Degrees of spin polarisation near the Fermi level for a set of crystals that contain tin

For 7 crystals that contain tin, we calculated the degrees of spin polarisation near the Fermi level with RPBE, using GPAW 26.7.0, and collect the results in the following table. We did not relax the structures again. They had already been relaxed with PBE. Unlike the other columns, the mean atomic mass does not come from the calculations but simply from the formula.

```json
[
  {"crystal": "YRu3SiSn", "structure": "P-6m2", "degree of spin polarisation (%)": 15.71, "mean atomic mass (u)": 89.8},
  {"crystal": "LaFe3Sn2", "structure": "P6/mmm", "degree of spin polarisation (%)": 17.25, "mean atomic mass (u)": 90.6},
  {"crystal": "Co4SnP", "structure": "P-6m2", "degree of spin polarisation (%)": 19.00, "mean atomic mass (u)": 64.2},
  {"crystal": "MnNi2Sn", "structure": "Heusler", "degree of spin polarisation (%)": 25.99, "mean atomic mass (u)": 72.8},
  {"crystal": "Mn3SnC", "structure": "Pm-3m", "degree of spin polarisation (%)": 34.29, "mean atomic mass (u)": 59.1},
  {"crystal": "VCo2Sn", "structure": "Heusler", "degree of spin polarisation (%)": 94.98, "mean atomic mass (u)": 71.9},
  {"crystal": "Sr2RuSnO6", "structure": "C2/m", "degree of spin polarisation (%)": 99.94, "mean atomic mass (u)": 49.1}
]
```

At the two ends of the range in degree of spin polarisation near the Fermi level are Sr2RuSnO6, with 99.94 %, and YRu3SiSn, with 15.71 %. In most cases, a higher degree of spin polarisation near the Fermi level goes together with a lower mean atomic mass. The trend does not hold for LaFe3Sn2 and YRu3SiSn. Although LaFe3Sn2 has the higher degree of spin polarisation near the Fermi level of the two (17.25 % against 15.71 %), its mean atomic mass is higher than that of YRu3SiSn (90.6 u against 89.8 u).